# Computed formation energy, elastic constant C12 and shear modulus, crystals of two elements

The table lists the formation energy, elastic constant C12 and shear modulus of 8 crystals of two elements, calculated with PBEsol in VASP. Unlike the other columns, the mean atomic mass comes from the formula, not from the calculations.

\begin{tabular}{lrrrrr}
\hline
crystal & structure & formation energy (eV/atom) & C12 (GPa) & mean atomic mass (u) & shear modulus (GPa) \\
\hline
SnF2 & fluorite & -2.2001 & 62 & 52.24 & 22.3 \\
AlPt3 & I4/mcm & -0.7154 & 147 & 153.06 & 88.3 \\
CaSi2 & I4\_1/amd & -0.4224 & 51 & 32.08 & 34.9 \\
Pt3S4 & Fd-3m & -0.3731 & 110 & 101.93 & 49.3 \\
Bi4Te3 & R-3m & -0.1608 & 23 & 174.10 & 22.8 \\
Ta3Au & Pm-3n & -0.0688 & 120 & 184.95 & 75.4 \\
NiIr3 & P-6m2 & 0.0764 & 229 & 158.84 & 135.3 \\
Ru3Sb & Cu3Au type & 0.2927 & 223 & 106.24 & 74.4 \\
\hline
\end{tabular}

NiIr3 has the highest shear modulus in the table, 135.3 GPa. SnF2 has the lowest shear modulus, 22.3 GPa. Where the elastic constant C12 is higher, the shear modulus tends to be higher as well. SnF2 breaks this tendency: its elastic constant C12 is higher than that of CaSi2 (62 GPa against 51 GPa), yet its shear modulus is lower (22.3 GPa against 34.9 GPa).